For 17 films that contain aluminium I ran LAK calculations in VASP 6.6.1 to get the band gap, electron affinity and ionisation energy. The values are in the table. Before these runs, the structures were relaxed with PBEsol.

```
crystal,crystal structure,film,band gap (eV),electron affinity (eV),ionisation energy (eV)
AlGaO3(11-20),R3c,9.8 Å,2.90,4.54,7.44
Al2O3(0001),R-3c,13.0 Å,5.64,1.44,7.09
Al2GaP3(010),–,"12 Å, P at the surface",1.91,4.07,5.98
Al2GaInP4(010),Cm,5.9 Å,0.94,4.86,5.80
Al2Ga2P3Cl3(100),–,"10 Å, P at the surface",1.95,3.84,5.79
AlGaPN(11-20),P3m1,5.3 Å,1.57,4.13,5.70
Al3Sb2P(100),Imm2,4.2 Å,1.99,3.59,5.58
Al2Ga2SbP2Cl3(100),–,"10 Å, Sb at the surface",1.77,3.47,5.24
AlB3PN3(010),Cm,7.0 Å,1.29,3.92,5.21
AlBN2(11-20),P3m1,7.1 Å,2.82,2.33,5.15
Y2ScAlO6(11-20),P-6m2,5.3 Å,3.35,1.78,5.13
AlGa2SbAs2(010),Imm2,6.2 Å,0.25,4.71,4.96
Al2GaInSb4(010),Cm,6.6 Å,0.24,4.63,4.86
GaAlSb2(11-20),R3m,8.7 Å,0.95,3.90,4.85
Al3BiAs2(100),I-4m2,4.2 Å,1.34,3.38,4.72
AlGaCu2O4(001),Pnnm,4.4 Å,1.08,3.60,4.68
AlGa2N3(010),Immm,8.3 Å,1.70,2.97,4.67
```

- Where the electron affinity is larger, the band gap is usually smaller. The rule is not strict.
- I note AlGaO3(11-20) as an exception. Against Al3BiAs2(100), it has the larger electron affinity (4.54 eV against 3.38 eV), while its band gap is larger (2.90 eV against 1.34 eV).
- Al2GaP3(010) and AlGaCu2O4(001) also go against the trend. Al2GaP3(010) has the larger electron affinity of the two (4.07 eV against 3.60 eV), but its band gap is larger than that of AlGaCu2O4(001) (1.91 eV against 1.08 eV).
- Al2O3(0001) has the largest band gap in the table (5.64 eV), and Al2GaInSb4(010) has the smallest band gap (0.24 eV).
- The 4 crystals that contain oxygen have a mean band gap of 3.24 eV, the others one of 1.44 eV.
- AlGaO3(11-20) and Al2GaInSb4(010) have nearly the same electron affinity (4.54 eV and 4.63 eV), but clearly different band gaps (2.90 eV and 0.24 eV).